Here are the maximum shift of a host atom and outward shift of the neighbours of 12 point defects in crystals that contain nitrogen, as obtained from PET-OMat-S+D3(BJ) calculations with UPET.

| crystal | crystal structure | defect | max. shift of a host atom (Å) | mean outward shift of neighbours (Å) |
|---|---|---|---|---|
| Si4SN4O | Cm | N vacancy (site 1 of 2), cell of 29 atoms | 0.180 | -0.061 |
| Al3GaIn2N6 | Cm | Al vacancy (site 2 of 3), cell of 35 atoms | 0.305 | 0.269 |
| Si2GeN4 | I-42d | Ge vacancy, cell of 27 atoms | 0.131 | 0.094 |
| Sc3Ga2InN6 | P3m1 | Sc-on-In antisite, cell of 48 atoms | 0.054 | -0.038 |
| BN | – | N-on-B antisite, sheet, cell of 32 atoms | 0.075 | -0.046 |
| AlN | wurtzite | N vacancy, cell of 35 atoms | 0.030 | -0.025 |
| GaInN2 | I-42d | Ga vacancy, cell of 31 atoms | 0.267 | 0.267 |
| Sc4AlN5 | I4/m | N vacancy (next to 1 Al and 5 Sc), cell of 29 atoms | 0.099 | 0.066 |
| Sr6GaN5 | P6_3/mcm | Sr vacancy, cell of 23 atoms | 0.373 | 0.208 |
| Si3N4 | P6_3/m | Si vacancy, cell of 27 atoms | 0.161 | 0.118 |
| Mg2SiSnN4 | I-4 | Mg vacancy (site 2 of 2), cell of 31 atoms | 0.198 | 0.196 |
| AlBPN | P-6m2 | B-on-P antisite, cell of 36 atoms | 0.152 | -0.151 |

There is a tendency for the maximum shift of a host atom to be larger where the outward shift of the neighbours is larger. Compare the N vacancy in AlN with the B-on-P antisite in AlBPN: at -0.025 Å against -0.151 Å, the outward shift of the neighbours of the N vacancy in AlN is larger, while its maximum shift of a host atom of 0.030 Å is smaller than the 0.152 Å of the B-on-P antisite in AlBPN.

The trend also fails for the N vacancy in Sc4AlN5 and the N vacancy in Si4SN4O. For the N vacancy in Sc4AlN5 the outward shift of the neighbours is 0.066 Å, against -0.061 Å for the N vacancy in Si4SN4O, so its outward shift of the neighbours is larger. Its maximum shift of a host atom, however, is smaller: 0.099 Å compared with 0.180 Å. The mean outward shift of the neighbours is 0.177 Å among the 4 crystals that contain gallium and 0.024 Å among the others.